### Calculated effective electron mass and band gap for single layers

The table below contains 6 single layers. For each of them it gives the effective electron mass and band gap, which were calculated with PBEsol+SOC using GPAW. The calculations use structures that had first been relaxed with PBEsol.

| crystal | electron mass (mₑ) | band gap (eV) |
|---|---|---|
| ScSbTe3 | 0.795 | 0.6 |
| ScAlO3 | 0.715 | 2.2 |
| AlInO3 | 0.479 | 0.8 |
| AlGaO3 | 0.398 | 1.6 |
| ScSbS3 | 0.293 | 1.2 |
| ScSbSe3 | 0.199 | 0.9 |

The effective electron mass does not follow the band gap in any clear way here. The 3 crystals that contain oxygen have a mean band gap of 1.5 eV, and the others one of 0.9 eV.